### Table of Fermi velocity and density of states near the Fermi level for crystals that contain sulfur

We consider 8 crystals that contain sulfur. Their Fermi velocity and density of states near the Fermi level were computed in FLEUR at the WC level and are listed below. Each structure had first been relaxed with a different method, PBE. Unlike the other columns, the mean atomic mass requires no calculation. The formula determines it.

```
crystal            mean Fermi velocity (×10⁵ m/s)  mean atomic mass (u)  DOS within 0.2 eV of the Fermi level (states/eV per atom)
YZrS2 (R-3m)                                  7.2                    61                                                        0.5
HgSnTeS (R3m)                                 6.5                   120                                                        0.4
LuS (zinc blende)                             5.9                   104                                                        0.5
HfAgS2 (R3m)                                  4.9                    88                                                        0.4
ZrAgS2 (R3m)                                  4.6                    66                                                        0.4
VS (NiAs type)                                3.5                    42                                                        0.8
HoS (rock salt)                               0.3                    98                                                        8.1
ErS (rock salt)                               0.3                   100                                                        7.5
```

Crystals with a higher density of states near the Fermi level tend to have a lower Fermi velocity. The rule is not strict. YZrS2 is an exception. Its density of states near the Fermi level is higher than that of HfAgS2 (0.5 states/eV per atom against 0.4 states/eV per atom). Yet its Fermi velocity, 7.2 ×10⁵ m/s, is higher than that of HfAgS2, 4.9 ×10⁵ m/s.